Films that contain germanium: ionisation energy and band gap

I ran RPBE calculations in VASP 6.6.1 for 13 films that contain germanium, and the table collects the resulting ionisation energy and band gap. All structures used here come from an earlier relaxation with PBEsol.

| crystal | crystal structure | film | ionisation energy (eV) | band gap (eV) |
|---|---|---|---|---|
| GeO2(100) | P4_2/mnm | 11.1 Å | 8.3 | 2.1 |
| TiGe2O6(001) | C2 | 17.3 Å | 8.2 | 3.7 |
| SiGeO4(001) | P2_1 | 14.0 Å | 7.9 | 2.8 |
| Hf3Ge2O10(001) | – | 8 Å, Ge at the surface | 6.9 | 2.7 |
| GeS2(110) | I-42d | 9.8 Å | 6.6 | 2.1 |
| Ge2N2O(110) | Cmc2_1 | 19.7 Å | 6.5 | 2.2 |
| PtGeO3(010) | Cc | 17.6 Å | 5.6 | 0.5 |
| Si3Ge(11-20) | R3m | 7.8 Å, H-capped | 4.6 | 1.2 |
| SiGeSn2(11-20) | R3m | 6.4 Å, H-capped | 4.6 | 1.2 |
| SiGe(010) | Imm2 | 6.5 Å, H-capped | 4.6 | 0.9 |
| Ge2SeS(010) | Cm | 5.8 Å | 4.6 | 0.6 |
| SiGeSn(100) | Ima2 | 8.2 Å, H-capped | 4.4 | 1.0 |
| Ge3Sn(11-20) | R3m | 8.3 Å, H-capped | 4.4 | 0.8 |

Crystals with a larger band gap tend to have a higher ionisation energy as well, though this is a tendency rather than a strict rule. An example that does not fit is SiGeSn(100) against PtGeO3(010): 1.0 eV against 0.5 eV in band gap, but 4.4 eV against 5.6 eV in ionisation energy, so the ionisation energy of SiGeSn(100) is lower.

GeO2(100) and Hf3Ge2O10(001) break the pattern as well. Although Hf3Ge2O10(001) has the larger band gap (2.7 eV, compared with 2.1 eV for GeO2(100)), its ionisation energy of 6.9 eV is lower than the 8.3 eV of GeO2(100). At the top end of the band gap column sits TiGe2O6(001) with 3.7 eV. At the bottom end sits PtGeO3(010) with 0.5 eV.